**Calculated maximum shift of a host atom, maximum gap near the Fermi level and outward shift of the neighbours of point defects in crystals that contain oxygen**

The following table contains calculated values of the maximum shift of a host atom, maximum gap near the Fermi level and outward shift of the neighbours for 20 point defects in crystals that contain oxygen. The calculations were carried out in VASP 6.6.1 with PBEsol.

| crystal | crystal structure | defect | max. shift of a host atom (Å) | max. gap near the Fermi level (eV) | mean outward shift of neighbours (Å) |
|---|---|---|---|---|---|
| SiO2 | C2/c | O vacancy (site 5 of 5), cell of 23 atoms | 0.433 | 5.4 | -0.289 |
| Na2MoO4 | spinel | Na vacancy, cell of 27 atoms | 0.137 | 4.4 | 0.098 |
| LiAlO2 | R-3m | O vacancy, −0.75% biaxial strain in the (0001) plane, cell of 27 atoms | 0.052 | 4.2 | 0.007 |
| LaYO3 | P3m1 | La vacancy, cell of 29 atoms | 0.638 | 4.1 | 0.298 |
| ZrHfO4 | P-4m2 | Hf-on-Zr antisite, +1% biaxial strain in the (001) plane, cell of 24 atoms | 0.020 | 4.1 | -0.020 |
| Li2ZrWO6 | R3 | Li vacancy (6-fold site), cell of 39 atoms | 0.139 | 3.1 | 0.119 |
| Mg3Zn2O5 | C2/m | Mg-on-Zn antisite, cell of 30 atoms | 0.031 | 2.7 | -0.024 |
| CuScO2 | R-3m | Cu vacancy, cell of 27 atoms | 0.148 | 2.7 | 0.030 |
| HfO2 | P4_2/mnm | O vacancy, cell of 23 atoms | 0.047 | 2.4 | -0.014 |
| Ba2ZrTiO6 | Fm-3m | Ti-on-Zr antisite, cell of 40 atoms | 0.152 | 2.4 | -0.075 |
| CsRbSn2Pb2O7 | P3 | O vacancy (2-fold site), cell of 25 atoms | 0.509 | 2.2 | -0.500 |
| Ga2O3 | C2/m | O vacancy (site 2 of 3), cell of 29 atoms | 0.361 | 2.0 | -0.038 |
| Y2TeO2 | I4/mmm | Te vacancy, cell of 24 atoms | 0.215 | 1.7 | -0.034 |
| TaNbO5 | Pm | O vacancy (site 4 of 5), cell of 27 atoms | 0.200 | 1.7 | 0.021 |
| TiGeO4 | I4_1/a | O vacancy, cell of 23 atoms | 0.373 | 1.5 | -0.094 |
| ZnCdSn2O6 | R3 | Sn-on-Zn antisite, cell of 40 atoms | 0.165 | 0.9 | 0.024 |
| MgZnRh4O8 | F-43m | O vacancy (next to 3 Rh and 1 Zn), cell of 27 atoms | 0.440 | 0.6 | -0.190 |
| NiO2 | – | Ni vacancy, sheet, cell of 35 atoms | 0.084 | 0.6 | 0.082 |
| MnNiO3 | R-3 | Ni vacancy, cell of 39 atoms | 0.117 | 0.6 | 0.069 |
| ZnCdSnO4 | Imma | Cd-on-Zn antisite, cell of 28 atoms | 0.146 | 0.5 | 0.132 |

Within this table, the maximum shift of a host atom gives no clear indication of the maximum gap near the Fermi level.